Computed mean nearest-neighbour distance and maximum atomic spin moment of crystals of space group Cmmm

For 9 crystals of space group Cmmm, the mean nearest-neighbour distance and maximum atomic spin moment were calculated with LDA in VASP and collected in the table below.

```
crystal	mean nearest-neighbour distance (Å)	max. spin moment of an atom (μB)
VCrO4	1.88	2.12
HfTi2VO8	1.93	0.80
Mn2FeNi3	2.34	1.89
FeCo	2.38	2.33
CoNi2Cu	2.43	1.46
Ni2Pt	2.51	0.57
YNi2Pt3	2.57	0.00
Mn2FePd3	2.61	3.25
Mn2FePt3	2.61	2.54
```

The table showed no evident trend linking the maximum atomic spin moment to the mean nearest-neighbour distance. The maximum atomic spin moment did not change in one direction along the series Mn2FeNi3 1.89 μB, Mn2FePd3 3.25 μB, Mn2FePt3 2.54 μB, although only one element moved down its group. The mean maximum atomic spin moment was 2.50 μB for the 4 crystals that contain iron and 0.99 μB for the rest.